**Table of density of states near the Fermi level and maximum atomic spin moment for point defects in crystals that contain silicon**

For 9 point defects in crystals that contain silicon, we calculated the density of states near the Fermi level and maximum atomic spin moment with LDA, running CP2K. Here is what came out. All geometries come from an earlier relaxation with PBE.

```
crystal    crystal structure                                            defect  DOS within 0.4 eV of the Fermi level (states/eV per atom)  max. spin moment of an atom (μB)
NiMoSi          half-Heusler                        As-doped, cell of 24 atoms                                                      1.459                               0.0
VNiSi                  P-62m                                          16.7% Sb                                                      1.002                               0.7
TiCoSi                 P-62m                                          11.1% Ge                                                      0.769                               0.0
CaMnSi                P4/nmm                        Ga-doped, cell of 24 atoms                                                      0.751                               2.6
VSiC2                   P3m1                        Ga-doped, cell of 36 atoms                                                      0.537                               0.6
CoCu2SiS4              I-42m               Si-on-Cu antisite, cell of 32 atoms                                                      0.453                               1.9
V2Si3C5                 P3m1  C-on-Si antisite (site 3 of 3), cell of 40 atoms                                                      0.411                               0.0
Cu4SiGeO8                I-4                                           12.5% N                                                      0.329                               0.5
VSi3C4                  P3m1                         B-doped, cell of 32 atoms                                                      0.307                               0.2
```

Knowing the maximum atomic spin moment of a crystal in this table tells us little about its density of states near the Fermi level.